The table lists the minimum direct gap, electron affinity and ionisation energy of 8 films with (001) faces that contain oxygen, all calculated with HSE06@PBE in GPAW 26.7.0. The crystal structures had been relaxed with PBE before these calculations.

| crystal | crystal structure | film | minimum direct gap (eV) | electron affinity (eV) | ionisation energy (eV) |
|---|---|---|---|---|---|
| ZrO2(001) | I4_1/amd | 16.2 Å | 5.18 | 2.11 | 7.15 |
| ZrSiO4(001) | I4_1/a | 10.6 Å | 6.15 | 2.62 | 8.67 |
| Mg2ZnO3(001) | Immm | 9.1 Å | 2.98 | 2.81 | 5.79 |
| Hf3W2O10(001) | – | 8 Å, W at the surface | 1.58 | 2.98 | 4.47 |
| MgGeO3(001) | C2/c | 5.1 Å | 4.55 | 3.29 | 7.71 |
| SiO2(001) | – | 7 Å, O at the surface | 5.47 | 4.03 | 9.49 |
| ZnO(001) | rock salt | 10.8 Å | 3.40 | 4.27 | 6.59 |
| GeO2(001) | Pa-3 | 9.5 Å | 3.64 | 5.22 | 8.86 |

Of all entries, ZrSiO4(001) shows the largest minimum direct gap and Hf3W2O10(001) the smallest, with 6.15 eV and 1.58 eV respectively. Crystals with a higher ionisation energy mostly have a larger minimum direct gap as well. Compare GeO2(001) and ZrO2(001). Although the ionisation energy of GeO2(001) is higher (8.86 eV against 7.15 eV), its minimum direct gap (3.64 eV) is smaller than the 5.18 eV of ZrO2(001).